We calculated the maximum zone-centre phonon frequency without LO shift, elastic constant C33 and elastic constant C13 of 12 crystals of three elements with PET-OMAD-S in UPET 0.3.1. The table reports the results.

```json
[
  {"crystal": "TiCdP2", "structure": "R3m", "max. phonon at Γ, no LO shift (cm⁻¹)": 400.5, "C33 (GPa)": 66.61, "C13 (GPa)": 2.3},
  {"crystal": "Cs5Br4Cl", "structure": "I4/m", "max. phonon at Γ, no LO shift (cm⁻¹)": 100.0, "C33 (GPa)": 29.61, "C13 (GPa)": 4.6},
  {"crystal": "LiIO3", "structure": "P6_3", "max. phonon at Γ, no LO shift (cm⁻¹)": 730.7, "C33 (GPa)": 59.20, "C13 (GPa)": 11.8},
  {"crystal": "GeSnS2", "structure": "P4/mmm", "max. phonon at Γ, no LO shift (cm⁻¹)": 163.9, "C33 (GPa)": 161.59, "C13 (GPa)": 21.4},
  {"crystal": "Si3Sn2Pb3", "structure": "R3m", "max. phonon at Γ, no LO shift (cm⁻¹)": 315.9, "C33 (GPa)": 82.46, "C13 (GPa)": 26.9},
  {"crystal": "In4SbP3", "structure": "R3m", "max. phonon at Γ, no LO shift (cm⁻¹)": 317.0, "C33 (GPa)": 107.52, "C13 (GPa)": 33.3},
  {"crystal": "PbBrF", "structure": "P4/nmm", "max. phonon at Γ, no LO shift (cm⁻¹)": 254.1, "C33 (GPa)": 41.25, "C13 (GPa)": 35.6},
  {"crystal": "Mg2CdPt", "structure": "P6_3/mmc", "max. phonon at Γ, no LO shift (cm⁻¹)": 323.4, "C33 (GPa)": 130.45, "C13 (GPa)": 36.1},
  {"crystal": "LuVO4", "structure": "I4_1/amd", "max. phonon at Γ, no LO shift (cm⁻¹)": 853.1, "C33 (GPa)": 256.75, "C13 (GPa)": 60.2},
  {"crystal": "CdCu4S5", "structure": "R3m", "max. phonon at Γ, no LO shift (cm⁻¹)": 327.2, "C33 (GPa)": 132.12, "C13 (GPa)": 66.3},
  {"crystal": "Ga7P3N4", "structure": "R3m", "max. phonon at Γ, no LO shift (cm⁻¹)": 639.5, "C33 (GPa)": 257.84, "C13 (GPa)": 67.2},
  {"crystal": "Sc6AlN7", "structure": "R-3m", "max. phonon at Γ, no LO shift (cm⁻¹)": 673.4, "C33 (GPa)": 427.91, "C13 (GPa)": 86.1}
]
```

The elastic constant C13 ranges from 2.3 GPa for TiCdP2 to 86.1 GPa for Sc6AlN7. The elastic constant C13 and the elastic constant C33 mostly rise together in this table. The tendency does not hold for PbBrF and GeSnS2. Although the elastic constant C13 is higher for PbBrF, at 35.6 GPa compared with 21.4 GPa, its elastic constant C33 of 41.25 GPa is lower than the 161.59 GPa of GeSnS2.